The table lists the band gaps of 9 crystals of space group Pmm2 that contain arsenic, calculated with MS2 in GPAW. The crystal structures come from an earlier relaxation with PBE. The formula alone fixes the mean atomic mass, so this column does not depend on the calculations.

```
crystal       band gap (eV)  mean atomic mass (u)
Al3BAs2P2               1.1                  37.9
Ga2In2SbAsP2            0.0                  78.5
GaInAsP                 0.5                  72.6
GaInSbAs                0.0                  95.3
AlIn3SbAs3              0.2                  89.7
Ga2Tl2SbAsP2            0.0                 100.9
GaInBiAs                0.0                 117.1
Al3InAs2P2              1.4                  50.9
Al3GaAs2P2              1.6                  45.3
```

Splitting the table, we find a mean band gap of 1.1 eV for the 4 crystals that contain aluminium and of 0.1 eV for all others. In most cases, a crystal with a higher mean atomic mass shows a smaller band gap. The tendency does not hold for AlIn3SbAs3 and Ga2In2SbAsP2. Although AlIn3SbAs3 has a higher mean atomic mass (89.7 u against 78.5 u), its band gap is larger than that of Ga2In2SbAsP2 (0.2 eV against 0.0 eV).